Crystals that contain oxygen: minimum direct gap and effective electron mass

The table lists the minimum direct gap and effective electron mass of 11 crystals that contain oxygen, as calculated with PBEsol+D3(BJ) in SIESTA 5.4.2. Structural relaxation was carried out in advance with PBE. No calculation is required for the mean atomic mass, which is determined by the formula.

| crystal | minimum direct gap (eV) | electron mass (mₑ) | mean atomic mass (u) |
|---|---|---|---|
| CaLi4B2O6 (Pnnm) | 4.66 | 0.60 | 14.3 |
| MgBe3O4 (Cm) | 5.30 | 0.46 | 14.4 |
| CsKH4SO5 (Cm) | 4.27 | 0.99 | 24.0 |
| CsCuH4SO5 (Cm) | 2.65 | 1.04 | 26.0 |
| Zn2Al3GaO8 (Cm) | 2.23 | 0.29 | 29.2 |
| CsAgH4SO5 (Cm) | 3.36 | 1.03 | 29.7 |
| Zn3SiO5 (P4/nmm) | 1.82 | 0.27 | 33.8 |
| In2SiGeO7 (Cm) | 2.06 | 0.27 | 40.2 |
| MgZn2CdO4 (P3m1) | 0.54 | 0.16 | 41.4 |
| AlGaIn2O6 (P-6m2) | 1.77 | 0.21 | 42.2 |
| LaClO (P4/nmm) | 4.04 | 0.86 | 63.5 |

Of all entries, the effective electron mass is largest for CsCuH4SO5 (1.04 mₑ) and smallest for MgZn2CdO4 (0.16 mₑ). The effective electron mass is mostly larger where the minimum direct gap is larger. This tendency is not followed by MgBe3O4 and CsCuH4SO5. Although MgBe3O4 has the larger minimum direct gap (5.30 eV against 2.65 eV), its effective electron mass is smaller (0.46 mₑ against 1.04 mₑ). Also inconsistent with the tendency are the values for CaLi4B2O6 and CsAgH4SO5. The effective electron mass of CaLi4B2O6 is smaller (0.60 mₑ against 1.03 mₑ), even though CaLi4B2O6 has the larger minimum direct gap (4.66 eV against 3.36 eV). A mean effective electron mass of 1.02 mₑ is found for the 3 crystals that contain sulfur, compared with 0.39 mₑ for the remainder.